Films that contain zinc, mean nearest-neighbour distance and ionisation energy

For 6 films that contain zinc we now have mean nearest-neighbour distance and ionisation energy, calculated at the PBE+D3(BJ) level in CP2K 2026.2. They are all in the table.

\begin{tabular}{lrrrr}
\hline
crystal & crystal structure & film & mean nearest-neighbour distance (Å) & ionisation energy (eV) \\
\hline
ZnCdTe2(110) & I-42d & 8.9 Å & 2.6724 & 5.221 \\
ZnCdTeSe(110) & – & 9 Å, Se at the surface & 2.5530 & 5.434 \\
ZnCdTeS(110) & – & 9 Å, S at the surface & 2.4708 & 5.446 \\
ZnO(10-10) & wurtzite & 5.6 Å & 1.8986 & 5.900 \\
ZnCdSeS(11-20) & R3m & 4.1 Å & 2.3615 & 5.931 \\
Zn3SO2(100) & Imm2 & 6.9 Å & 1.9900 & 6.040 \\
\hline
\end{tabular}

The ionisation energy of Zn3SO2(100) is highest in the table at 6.040 eV, while that of ZnCdTe2(110) is lowest at 5.221 eV. There is a general tendency for a higher ionisation energy to come with a smaller mean nearest-neighbour distance. ZnCdSeS(11-20) and ZnO(10-10) don't fit this. The ionisation energy of ZnCdSeS(11-20) is higher (5.931 eV vs. 5.900 eV), but its mean nearest-neighbour distance of 2.3615 Å is larger than the 1.8986 Å of ZnO(10-10).